**Calculated values of net spin moments per atom across crystals of space group P-3m1**

For 9 crystals of space group P-3m1, we report the net spin moments per atom as obtained from calculations with revPBE, run in FLEUR MaX-R8.1. Structural relaxation was done in a separate, earlier step with PBE, and the values here were computed on the resulting structures. The mean atomic mass listed here follows from the formula and is therefore independent of the calculations.

\begin{tabular}{lrr}
\hline
crystal & net moment per atom (μB) & mean atomic mass (u) \\
\hline
CoCu & 0.811 & 61.24 \\
Al6Co3AgPt2 & 0.135 & 69.73 \\
MnCo2RuGe2 & 0.849 & 69.86 \\
CoAg & 0.844 & 83.40 \\
Ti2CrWN4 & 0.265 & 48.45 \\
Al6Co3AgRu2 & 0.092 & 54.06 \\
MnCo2RuPb2 & 0.944 & 114.71 \\
CaMn2As2 & 0.000 & 59.96 \\
Nb2CrWN4 & 0.145 & 59.71 \\
\hline
\end{tabular}

Of all entries, MnCo2RuPb2 has the largest net spin moment per atom, at 0.944 μB, while CaMn2As2 has the smallest net spin moment per atom, at 0.000 μB. The mean atomic masses and net spin moments per atom in the table broadly rise together, so that a crystal with a higher mean atomic mass usually also has a larger net spin moment per atom. An example that runs the other way is CaMn2As2, whose mean atomic mass of 59.96 u is higher than the 48.45 u of Ti2CrWN4, while its net spin moment per atom, 0.000 μB, is smaller than the 0.265 μB found for Ti2CrWN4. Taken together, the 6 crystals in the table that contain cobalt reach a mean net spin moment per atom of 0.613 μB, while the others average 0.137 μB.